# Computed Debye temperature and volume per atom for crystals that contain silicon

Listed here are Debye temperature and volume per atom for 8 crystals that contain silicon. The values were obtained from calculations with PET-MAD-S 1.6 in UPET.

```json
[
  {"crystal": "Ti2SiN", "structure": "P6_3/mmc", "elastic Debye temperature (K)": 676.7, "volume per atom (Å³)": 12.4},
  {"crystal": "ZrTi3Si4Ge4", "structure": "C2", "elastic Debye temperature (K)": 504.5, "volume per atom (Å³)": 15.6},
  {"crystal": "Ti3TaSi4", "structure": "Pmmm", "elastic Debye temperature (K)": 434.3, "volume per atom (Å³)": 14.8},
  {"crystal": "HfMoSiN", "structure": "R3m", "elastic Debye temperature (K)": 392.5, "volume per atom (Å³)": 13.7},
  {"crystal": "W2Si3Ge", "structure": "Cm", "elastic Debye temperature (K)": 537.2, "volume per atom (Å³)": 13.8},
  {"crystal": "SiC", "structure": "wurtzite", "elastic Debye temperature (K)": 1098.8, "volume per atom (Å³)": 10.4},
  {"crystal": "Ti2V2Si3Ge", "structure": "Pm", "elastic Debye temperature (K)": 561.1, "volume per atom (Å³)": 14.2},
  {"crystal": "Si3Ge4Sn3", "structure": "R3m", "elastic Debye temperature (K)": 292.7, "volume per atom (Å³)": 25.5}
]
```

Crystals with a larger volume per atom mostly have a lower Debye temperature. Not all crystals follow this pattern. For ZrTi3Si4Ge4, the volume per atom is 15.6 Å³ and thus larger than the 13.7 Å³ of HfMoSiN, while the Debye temperature of ZrTi3Si4Ge4 (504.5 K) is higher than that of HfMoSiN (392.5 K). The Debye temperature is highest for SiC and lowest for Si3Ge4Sn3, with values of 1098.8 K and 292.7 K respectively.